### Table of ionisation energy, mean nearest-neighbour distance and electron affinity for films with (110) faces

Listed here are the ionisation energy, mean nearest-neighbour distance and electron affinity of 18 films with (110) faces. All values were obtained from PBEsol calculations run in VASP.

| crystal | crystal structure | film | ionisation energy (eV) | mean nearest-neighbour distance (Å) | electron affinity (eV) |
|---|---|---|---|---|---|
| Pb3TeSe2(110) | I4/mmm | 9.3 Å | 4.41 | 3.01 | 3.874 |
| Pb2TeSe(110) | P4mm | 9.5 Å | 4.54 | 2.94 | 4.090 |
| In2SbP(110) | – | 9 Å, P at the surface | 4.85 | 2.63 | 4.341 |
| GdN(110) | rock salt | 7.0 Å | 2.17 | 2.24 | 1.933 |
| GaAgSe2(110) | I-42d | 6.3 Å | 5.76 | 2.41 | 4.384 |
| Ga2AsN(110) | C2/m | 3.4 Å | 4.62 | 1.87 | 4.250 |
| Zn3Se2O(110) | – | 12 Å, O at the surface | 5.21 | 2.21 | 4.784 |
| AlAs(110) | zinc blende | 10.0 Å | 5.35 | 2.44 | 4.667 |
| CsTlICl(110) | P4mm | 10.3 Å | 4.89 | 3.13 | 2.151 |
| Cs2NiF6(110) | Fm-3m | 9.4 Å | 7.44 | 2.07 | 6.044 |
| RbBr(110) | rock salt | 9.7 Å | 5.52 | 3.33 | 1.691 |
| HgS(110) | zinc blende | 6.2 Å | 5.53 | 2.49 | 4.671 |
| In5As2P3(110) | – | 10 Å, As at the surface | 4.93 | 2.54 | 4.074 |
| SiN2(110) | Pa-3 | 9.4 Å | 5.52 | 1.59 | 5.000 |
| HfMoN2O2(110) | C2/m | 11.2 Å | 5.99 | 1.87 | 4.537 |
| HfSnO4(110) | I4_1md | 7.2 Å | 7.78 | 2.00 | 5.480 |
| ZnCdTe2(110) | I-42d | 6.7 Å | 5.26 | 2.63 | 3.675 |
| AgGaS2(110) | I-42d | 12.0 Å | 5.97 | 2.31 | 4.356 |

Of all entries, RbBr(110) has the largest mean nearest-neighbour distance, at 3.33 Å, while SiN2(110) has the smallest mean nearest-neighbour distance, at 1.59 Å. Where a crystal has a larger mean nearest-neighbour distance than another, its electron affinity is in most cases smaller. An exception is found for In2SbP(110) and GdN(110): In2SbP(110) has the larger mean nearest-neighbour distance of the two (2.63 Å against 2.24 Å), yet its electron affinity is larger (4.341 eV against 1.933 eV). Likewise, for HgS(110) and Ga2AsN(110) the mean nearest-neighbour distance is larger for HgS(110) (2.49 Å against 1.87 Å), while the electron affinity of HgS(110) is larger (4.671 eV against 4.250 eV). Similar mean nearest-neighbour distance does not mean similar electron affinity here: GdN(110) and Zn3Se2O(110) are at 2.24 Å and 2.21 Å in mean nearest-neighbour distance, but at 1.933 eV and 4.784 eV in electron affinity.